### Computed volume per atom, density of states near the Fermi level, c-axis Drude plasma energy and c-axis product of resistivity and mean free path of crystals that contain molybdenum

Listed here are 10 crystals that contain molybdenum with their volume per atom, density of states near the Fermi level, c-axis Drude plasma energy and c-axis product of resistivity and mean free path. These are calculated values, obtained with PBEsol in the unnamed code, not measurements.

```
crystal   structure  volume per atom (Å³)  DOS within 0.2 eV of the Fermi level (states/eV per atom)  c-axis Drude plasma energy (eV)  c-axis product of resistivity and mean free path (×10⁻¹⁶ Ω m²)
Ti3Al2Mo      P-3m1                15.619                                                      0.448                              1.5                                                          44.087
MoSiC2          R3m                11.467                                                      0.396                              2.4                                                          37.235
Al4CuMo      I4/mmm                17.343                                                      0.161                              4.6                                                          18.172
Ti3MoSi2      P-3m1                14.474                                                      0.740                              3.9                                                          10.523
Ti3MoGe2      P-3m1                15.006                                                      0.735                              4.2                                                          10.369
Hf2Mo        I4/mmm                19.120                                                      1.427                              4.3                                                          10.079
Ti2Mo        I4/mmm                15.901                                                      1.639                              3.7                                                           9.859
Ti3Cu2Mo      P-3m1                14.373                                                      1.080                              3.8                                                           9.856
Nb2Mo        I4/mmm                16.678                                                      0.872                              7.1                                                           7.003
V2Mo         I4/mmm                13.640                                                      1.149                              6.8                                                           5.485
```

Among these crystals the density of states near the Fermi level is highest for Ti2Mo and lowest for Al4CuMo, with values of 1.639 states/eV per atom and 0.161 states/eV per atom. Broadly, the c-axis product of resistivity and mean free path moves against the density of states near the Fermi level: a higher density of states near the Fermi level mostly goes with a smaller c-axis product of resistivity and mean free path. Hf2Mo and Nb2Mo show an exception. The density of states near the Fermi level is higher for Hf2Mo (1.427 states/eV per atom, against 0.872 states/eV per atom for Nb2Mo), yet the c-axis product of resistivity and mean free path of Hf2Mo is larger: 10.079 ×10⁻¹⁶ Ω m² against 7.003 ×10⁻¹⁶ Ω m².